# Minimum optical phonon frequency and lattice thermal conductivity at 300 K of crystals that contain strontium

The table lists the minimum optical phonon frequency and lattice thermal conductivity at 300 K of 7 crystals that contain strontium, which we calculate with PBEsol in VASP.

| crystal | min. optical phonon at Γ (cm⁻¹) | lattice thermal conductivity at 300 K (W/(m K)) |
|---|---|---|
| Sr2AsBr (R-3m) | 67 | 2 |
| Sr6ZrO8 (Fm-3m) | 69 | 5 |
| Sr2CaO3 (P-3m1) | 99 | 7 |
| Sr2ZnN2 (I4/mmm) | 110 | 7 |
| Sr2TiO4 (I4/mmm) | 114 | 5 |
| SrZn2N2 (P-3m1) | 129 | 9 |
| SrMg2N2 (P-3m1) | 136 | 10 |

SrMg2N2 has the highest minimum optical phonon frequency in the table (136 cm⁻¹), and Sr2AsBr has the lowest minimum optical phonon frequency (67 cm⁻¹). A higher minimum optical phonon frequency largely goes together with a higher lattice thermal conductivity at 300 K, though not for every pair of crystals. The tendency does not hold for Sr2TiO4 and Sr2CaO3. With a minimum optical phonon frequency of 114 cm⁻¹, Sr2TiO4 exceeds Sr2CaO3 (99 cm⁻¹) in this respect, but its lattice thermal conductivity at 300 K of 5 W/(m K) is lower than that of Sr2CaO3, which is 7 W/(m K). The mean minimum optical phonon frequency is 125 cm⁻¹ among the 3 crystals that contain nitrogen and 87 cm⁻¹ among the others.